This entry collects 6 crystals that contain aluminium. For each one I list the minimum direct gap and mean nearest-neighbour distance, calculated in the unnamed plane-wave code at the r2SCAN level.

```
crystal           minimum direct gap (eV)  mean nearest-neighbour distance (Å)
AlInSiGeO7 (P1)                     3.849                                 1.73
Sr4AlSbO8 (C2/m)                    3.715                                 2.10
Al3Ga2InN6 (Cm)                     2.450                                 1.92
Y3AlN4 (Pm)                         2.209                                 2.09
Sc2AlN3 (C2/c)                      1.999                                 2.13
Al2GaAs3 (P3m1)                     1.602                                 2.46
```

- The minimum direct gap and the mean nearest-neighbour distance tend to move in opposite directions in this table, although a few rows break the pattern.
- Compare Sr4AlSbO8 and Al3Ga2InN6. The minimum direct gap of Sr4AlSbO8 is larger (3.715 eV against 2.450 eV), and still its mean nearest-neighbour distance is larger (2.10 Å against 1.92 Å).
- The mean nearest-neighbour distance runs from 1.73 Å for AlInSiGeO7 up to 2.46 Å for Al2GaAs3.

A caveat: calculations of this kind don't show which of these crystals can be made, and a few exist only in theory.